Maximum atomic spin moments, computed for crystals that contain manganese

We calculated maximum atomic spin moments for 8 crystals that contain manganese with r2SCAN, using the unnamed code, and put the results in the table below. The atomic positions and cells were relaxed with PBEsol first. The mean atomic mass follows directly from the chemical formula, so no calculation was needed for it.

```
crystal     structure  mean atomic mass (u)  max. spin moment of an atom (μB)
Mn2P2O7          C2/m                  25.8                               4.2
MnFeF4           Cmmm                  31.1                               4.2
MnTe             Cmcm                  91.3                               4.2
MnFe2Pd8Pt       Pmm2                 101.1                               4.1
BaMn2Sb2       I4/mmm                  98.1                               3.9
Mn2CrS3          C2/m                  43.0                               3.6
Nd2MnO4          Fmmm                  58.2                               3.1
MnMoB4           Pmmm                  32.4                               3.0
```

If you try to line up mean atomic mass against maximum atomic spin moment here, no pattern really shows up.